# Values of formation energy, Poisson's ratio, elastic constant C44 and minimum optical phonon frequency for crystals of space group R-3m

Each of the 15 crystals of space group R-3m below is given with its formation energy, Poisson's ratio, elastic constant C44 and minimum optical phonon frequency. These were calculated with LDA in SIESTA 5.4.2.

\begin{tabular}{lrrrr}
\hline
crystal & formation energy (eV/atom) & Poisson's ratio & C44 (GPa) & min. optical phonon at Γ (cm⁻¹) \\
\hline
Ge2SeS & -0.348 & 0.2078 & 77.46 & -70 \\
Ag3Au2 & -0.032 & 0.3983 & 34.51 & 39 \\
CsCd4P3 & -0.195 & 0.2986 & 27.47 & 42 \\
ZrPbN2 & -1.121 & 0.2419 & 91.09 & 46 \\
Bi2Se3 & -0.417 & 0.2637 & 40.28 & 49 \\
Zn3CdCl8 & -1.319 & 0.2966 & 6.79 & 54 \\
Ti3Pb2S2 & -0.754 & 0.2878 & 28.60 & 59 \\
CdPbSe2 & -0.538 & 0.3134 & 39.06 & 69 \\
CaPbSe2 & -1.377 & 0.2616 & 49.20 & 73 \\
HgSnS2 & -0.424 & 0.4161 & 12.56 & 81 \\
SrSi2 & -0.464 & 0.2357 & 47.75 & 96 \\
Mg2ZnCdO4 & -2.432 & 0.2739 & 88.59 & 102 \\
In2CN & 0.671 & 0.2796 & 77.83 & 115 \\
CuPdO2 & -0.699 & 0.3769 & 39.34 & 153 \\
Sc2CN & -1.419 & 0.2730 & 132.39 & 234 \\
\hline
\end{tabular}

The Poisson's ratio is highest for HgSnS2 (0.4161) and lowest for Ge2SeS (0.2078). The Poisson's ratio and the elastic constant C44 tend to run opposite. A higher Poisson's ratio usually comes with a lower elastic constant C44. One exception is Ag3Au2 against Zn3CdCl8. Ag3Au2 has the higher Poisson's ratio (0.3983 against 0.2966), but its elastic constant C44 is higher: 34.51 GPa against 6.79 GPa. Negative frequencies in the table stand for imaginary ones. An imaginary frequency means the structure is not stable in this form.